Below are the mean nearest-neighbour distance and net spin moment per atom of 9 films that contain manganese, all calculated with PBEsol in Quantum ESPRESSO.

```
crystal,crystal structure,film,mean nearest-neighbour distance (Å),net moment per atom (μB)
MnSeO3(100),Pnma,9.0 Å,1.809,1.00
YMnO3(100),Pnma,8.4 Å,1.962,0.80
MnZnCl2F2(100),Cmmm,13.6 Å,2.144,0.83
MnAlNi2(110),Heusler,4.0 Å,2.416,1.11
MnNi3(111),Cu3Au type,4.0 Å,2.416,1.39
Mn2ZnAl(110),P4/mmm,7.7 Å,2.559,1.38
MnFeTe2(10-10),P-3m1,10.6 Å,2.567,1.26
MnTe(11-20),wurtzite,8.9 Å,2.670,2.49
CaMnSn(100),P4/nmm,8.9 Å,2.766,1.15
```

In terms of net spin moment per atom, the range runs from 0.80 μB for YMnO3(100) up to 2.49 μB for MnTe(11-20). Crystals with a larger mean nearest-neighbour distance mostly have a larger net spin moment per atom as well, though not in every case. CaMnSn(100) doesn't follow this. Its mean nearest-neighbour distance is larger than that of MnNi3(111) (2.766 Å against 2.416 Å), yet its net spin moment per atom, 1.15 μB, is smaller than the 1.39 μB of MnNi3(111).